In the table, 16 crystals that contain thorium are given with their mean nearest-neighbour distance and maximum zone-centre phonon frequency without LO shift, which were obtained from SevenNet-0 calculations in SevenNet.

| crystal | mean nearest-neighbour distance (Å) | max. phonon at Γ, no LO shift (cm⁻¹) |
|---|---|---|
| ThY (CsCl type) | 3.467 | 70.24 |
| ThGd (CsCl type) | 3.459 | 52.32 |
| ThTe2 (Pnma) | 3.201 | 136.18 |
| Th2SbPTe2 (P-4m2) | 3.132 | 211.05 |
| Th2Ag (I4/mcm) | 3.124 | 134.03 |
| Th2Zn (I4/mcm) | 3.058 | 175.86 |
| ThAu2 (P6/mmm) | 2.966 | 121.25 |
| ThS2 (Pnma) | 2.853 | 305.54 |
| ThSbS (P4/nmm) | 2.816 | 252.23 |
| ThRu2Ge2 (I4/mmm) | 2.631 | 214.26 |
| ThRbCuS3 (Cmcm) | 2.605 | 308.49 |
| ThIr2Si2 (P4/nmm) | 2.591 | 386.47 |
| ThCo2Ge2 (P4/nmm) | 2.553 | 225.79 |
| ThCs2F6 (P-62m) | 2.514 | 424.89 |
| ThCu2H2 (P6/mmm) | 2.105 | 1045.26 |
| ThCo2H2 (P6/mmm) | 2.032 | 694.00 |

The largest mean nearest-neighbour distance in the table is found for ThY (3.467 Å), the smallest for ThCo2H2 (2.032 Å). A tendency can be seen for the maximum zone-centre phonon frequency without LO shift to be lower in crystals whose mean nearest-neighbour distance is larger. Th2SbPTe2 and ThAu2 go against this. Although the mean nearest-neighbour distance of Th2SbPTe2 (3.132 Å) is larger than that of ThAu2 (2.966 Å), a higher maximum zone-centre phonon frequency without LO shift is obtained for Th2SbPTe2: 211.05 cm⁻¹ against 121.25 cm⁻¹.